**Calculated mean nearest-neighbour distance and density of crystals of three elements**

Calculations with r2SCAN in VASP give the mean nearest-neighbour distance and density of the 13 crystals of three elements shown in the table. Mean atomic masses derive from the formulas, not from the calculations.

| crystal | structure | mean nearest-neighbour distance (Å) | mean atomic mass (u) | density (g/cm³) |
|---|---|---|---|---|
| AlB2N3 | Imm2 | 1.615 | 15.10 | 3.5 |
| LiZnH2 | P4/mmm | 1.909 | 18.58 | 3.4 |
| PdCu3N | Pm-3m | 2.084 | 62.21 | 9.1 |
| HfTa2N3 | P2/m | 2.199 | 97.07 | 14.7 |
| Ni3PdSi4 | Pm | 2.300 | 49.35 | 6.5 |
| CdSiAs2 | Aem2 | 2.405 | 72.58 | 5.0 |
| ZrTiS4 | R-3m | 2.497 | 44.56 | 4.1 |
| Pd4SiGe | P-6m2 | 2.554 | 87.73 | 10.0 |
| MgZnCu6 | P4/mmm | 2.566 | 58.87 | 7.9 |
| Hg5SeS4 | Cm | 2.578 | 121.02 | 7.5 |
| SrHfSe3 | P4mm | 2.682 | 100.60 | 5.9 |
| Ag4TeS | R-3m | 2.691 | 98.52 | 7.3 |
| CaTlBr3 | cubic perovskite | 3.053 | 96.83 | 4.5 |

Of the crystals listed, CaTlBr3 has the largest mean nearest-neighbour distance (3.053 Å) and AlB2N3 the smallest mean nearest-neighbour distance (1.615 Å). Mean atomic mass and mean nearest-neighbour distance tend to rise together, a higher mean atomic mass mostly going with a larger mean nearest-neighbour distance. HfTa2N3 departs from this: its mean atomic mass is higher than that of MgZnCu6 (97.07 u against 58.87 u), yet its mean nearest-neighbour distance is smaller (2.199 Å against 2.566 Å). The mean atomic mass of HfTa2N3 (97.07 u) is close to that of CaTlBr3 (96.83 u), while the mean nearest-neighbour distance is 2.199 Å and 3.053 Å respectively.